Here we have 13 crystals of space group I4/mmm that contain boron, and for each one the table lists the density and lattice parameter a, all calculated with PBEsol in GPAW 26.7.0.

| crystal | density (g/cm³) | a (Å) |
|---|---|---|
| Li2BC2 | 1.68 | 2.853 |
| Ga2BC2 | 5.32 | 3.265 |
| BaRh2B2 | 7.08 | 3.891 |
| CeNi2B2C | 7.41 | 3.591 |
| LuNi2SiB2 | 7.70 | 3.889 |
| LaRh2B2C | 8.21 | 3.856 |
| LuNi2GeB2 | 8.51 | 3.936 |
| LuNi2B2C | 8.78 | 3.430 |
| BaIr2B2 | 10.41 | 3.912 |
| BaPt2B2 | 10.55 | 3.797 |
| LaPt2B2C | 11.75 | 3.856 |
| LuAu2B2C | 12.39 | 3.789 |
| Pt2BC2 | 13.67 | 3.210 |

Nothing in the table has a lattice parameter a above that of LuNi2GeB2, 3.936 Å, or below that of Li2BC2, 2.853 Å. As for lattice parameter a and density, I can't see a clear link between them in these numbers. On average, the 8 crystals that contain carbon come to a lattice parameter a of 3.481 Å, while the remaining crystals average 3.885 Å.

So keep in mind that some of these crystals exist only on paper. Calculations of this kind cannot say whether all of them can be made.